Calculations with PET-OMAD-S+D3(BJ) in UPET supplied the mean nearest-neighbour distance and surface energy for the 19 films with (11-20) faces listed here.

```
crystal             crystal structure    film  mean nearest-neighbour distance (Å)  surface energy (J/m²)
GaAlSb2(11-20)                    R3m   4.3 Å                               2.6077                    0.7
Bi4Te3(11-20)                    R-3m   6.7 Å                               3.0276                    0.7
ZnSe(11-20)                  wurtzite   7.9 Å                               2.3776                    0.6
AlGaInP3(11-20)                  P3m1   6.0 Å                               2.3568                    1.1
TiSiC2(11-20)                    P3m1   4.8 Å                               1.8779                    2.6
Al2GaP3(11-20)                   P3m1   9.7 Å                               2.3243                    1.3
ScGaN2(11-20)                    P3m1   8.4 Å                               1.9369                    1.8
AlP(11-20)                   wurtzite   7.7 Å                               2.3209                    1.2
Al2InP3(11-20)                   P3m1   4.0 Å                               2.3326                    1.0
In2S3(11-20)                      R-3  12.9 Å                               2.4826                    0.7
Hg3TeS2(11-20)                   P3m1   8.5 Å                               2.5191                    0.3
K4ZnAs2(11-20)                   R-3m   8.5 Å                               2.7961                    0.5
Sc2AlInN4(11-20)                 P3m1   3.5 Å                               1.9390                    1.8
AlBN2(11-20)                     P3m1   5.7 Å                               1.5433                    1.3
Cd2TeSe(11-20)                   P3m1   6.6 Å                               2.6261                    0.5
ZnS(11-20)                   wurtzite   7.6 Å                               2.2549                    0.7
Al2GaIn2As5(11-20)                R3m   8.3 Å                               2.4827                    0.9
AlGeP(11-20)                     P3m1   3.9 Å                               2.3268                    1.1
Mg3ZnO4(11-20)                   R-3m   7.5 Å                               2.0320                    2.7
```

Of all the entries, Bi4Te3(11-20) shows the largest mean nearest-neighbour distance and AlBN2(11-20) the smallest: 3.0276 Å against 1.5433 Å. As a rule, though not without exceptions, the surface energy falls as the mean nearest-neighbour distance rises. The tendency does not hold everywhere. For AlGaInP3(11-20), the mean nearest-neighbour distance is 2.3568 Å, above the 2.2549 Å of ZnS(11-20), but the surface energy of AlGaInP3(11-20), 1.1 J/m², is higher than that of ZnS(11-20), 0.7 J/m².